### The lattice parameter a, minimum optical phonon frequency and maximum zone-centre phonon frequency without LO shift of crystals with the wurtzite structure

The 7 crystals with the wurtzite structure in the following table are characterised by their lattice parameter a, minimum optical phonon frequency and maximum zone-centre phonon frequency without LO shift, each value being the result of a calculation with RPBE+D3 in VASP.

| crystal | a (Å) | min. optical phonon at Γ (cm⁻¹) | max. phonon at Γ, no LO shift (cm⁻¹) |
|---|---|---|---|
| CdTe | 4.66 | 14 | 137.1 |
| CdSe | 4.37 | 26 | 177.1 |
| CdS | 4.18 | 39 | 283.9 |
| AlSb | 4.37 | 47 | 320.2 |
| AlAs | 4.02 | 69 | 361.0 |
| AlP | 3.87 | 102 | 432.5 |
| AlN | 3.11 | 235 | 722.6 |

Comparing the lattice parameter a with the maximum zone-centre phonon frequency without LO shift, one finds that a larger lattice parameter a goes with a lower maximum zone-centre phonon frequency without LO shift in most of the table. Compare AlSb and CdS. Although the lattice parameter a of AlSb is larger (4.37 Å against 4.18 Å), its maximum zone-centre phonon frequency without LO shift (320.2 cm⁻¹) is higher than the 283.9 cm⁻¹ of CdS.

The lattice parameter a increases throughout the series AlN 3.11 Å, AlP 3.87 Å, AlAs 4.02 Å, AlSb 4.37 Å, in which one element descends its group of the periodic table. Among the 3 crystals that contain cadmium, the lattice parameter a is 4.40 Å on average, while the remaining crystals give a mean of 3.84 Å. The largest lattice parameter a in the table belongs to CdTe and the smallest to AlN, the two values being 4.66 Å and 3.11 Å.